**Mean nearest-neighbour distance and density of crystals that contain germanium**

Using HSE06 in the unnamed plane-wave code, the mean nearest-neighbour distance and density were calculated for 14 crystals that contain germanium, and the results are tabulated below. Mean atomic masses are given for reference and follow from the formulae.

```
crystal      structure  mean atomic mass (u)  mean nearest-neighbour distance (Å)  density (g/cm³)
SrGeF6           Fm-3m                    34                               1.8753              3.0
GeO2          P4_12_12                    35                               1.7385              3.7
ZrGe2O6          P-31m                    37                               1.9107              5.9
GeS2            rutile                    46                               2.3062              3.7
Cu2GeSe2S       Cmc2_1                    65                               2.3131              5.2
VMoGe4            Cmme                    73                               2.6388              8.3
SrCuGe3           I4mm                    74                               2.6568              6.1
Hf2Co4SiGe3       Amm2                    84                               2.3584             10.1
Ru8SiGe7            R3                    84                               2.4266             10.0
MoGe             P2_13                    84                               2.4699              9.2
Pt4GeS5           R-3m                   101                               2.5013             10.5
PtGe2             Pnnm                   113                               2.5041             10.8
IrGe              Pnma                   132                               2.4742             14.3
Os3Ge         P6_3/mmc                   161                               2.6283             19.1
```

Of all the entries, SrCuGe3 has the largest mean nearest-neighbour distance, at 2.6568 Å. The smallest mean nearest-neighbour distance, 1.7385 Å, is found for GeO2. On the whole, the mean nearest-neighbour distance rises with the mean atomic mass. IrGe and SrCuGe3 run against this: IrGe has the higher mean atomic mass (132 u against 74 u), yet its mean nearest-neighbour distance is smaller, 2.4742 Å against 2.6568 Å.